## Table of ionisation energy, band gap and electron affinity for films that contain titanium

The table below gives the ionisation energy, band gap and electron affinity of 11 films that contain titanium. I calculated all values with HSE06 in VASP. Before these calculations, I relaxed the crystal structures with PBE.

<table>
<tr><th>crystal</th><th>crystal structure</th><th>film</th><th>ionisation energy (eV)</th><th>band gap (eV)</th><th>electron affinity (eV)</th></tr>
<tr><td>TiHgN2(11-20)</td><td>P3m1</td><td>3.4 Å</td><td>5.1</td><td>2.7</td><td>2.40</td></tr>
<tr><td>TiSiC2(11-20)</td><td>P3m1</td><td>4.8 Å</td><td>4.4</td><td>0.5</td><td>3.95</td></tr>
<tr><td>Zr2Ti2SeO7(100)</td><td>–</td><td>8 Å, Se at the surface</td><td>7.8</td><td>3.8</td><td>3.96</td></tr>
<tr><td>TiO2(101)</td><td>rutile</td><td>10.0 Å</td><td>7.7</td><td>3.6</td><td>4.12</td></tr>
<tr><td>MgTi2O5(010)</td><td>Cmcm</td><td>9.8 Å</td><td>8.7</td><td>4.2</td><td>4.55</td></tr>
<tr><td>Zr3Ti3Se4O8(001)</td><td>–</td><td>8 Å, Se at the surface</td><td>6.7</td><td>1.9</td><td>4.80</td></tr>
<tr><td>Zr3Ti3S4O8(001)</td><td>–</td><td>8 Å, S at the surface</td><td>7.5</td><td>2.5</td><td>4.96</td></tr>
<tr><td>TiSnO4(010)</td><td>Cmmm</td><td>10.1 Å</td><td>8.2</td><td>3.0</td><td>5.18</td></tr>
<tr><td>TiSnS4(110)</td><td>Imma</td><td>7.6 Å</td><td>6.7</td><td>1.4</td><td>5.33</td></tr>
<tr><td>TiS2(001)</td><td>Fd-3m</td><td>9.8 Å</td><td>6.4</td><td>0.9</td><td>5.50</td></tr>
<tr><td>TiSiO4(010)</td><td>Cmmm</td><td>15.9 Å</td><td>8.6</td><td>2.4</td><td>6.18</td></tr>
</table>

A larger band gap usually goes together with a higher ionisation energy in this table. The tendency does not hold for TiO2(101) and TiSiO4(010). The band gap is 3.6 eV for TiO2(101) and 2.4 eV for TiSiO4(010), so it is larger for TiO2(101), whereas the ionisation energy of TiO2(101) (7.7 eV) is lower than that of TiSiO4(010) (8.6 eV). TiHgN2(11-20) and Zr3Ti3Se4O8(001) also depart from the tendency. Although the band gap of TiHgN2(11-20) is larger, at 2.7 eV compared with 1.9 eV for Zr3Ti3Se4O8(001), its ionisation energy (5.1 eV) is lower than that of Zr3Ti3Se4O8(001) (6.7 eV). Among these crystals, the ionisation energy reaches its maximum of 8.7 eV for MgTi2O5(010) and its minimum of 4.4 eV for TiSiC2(11-20).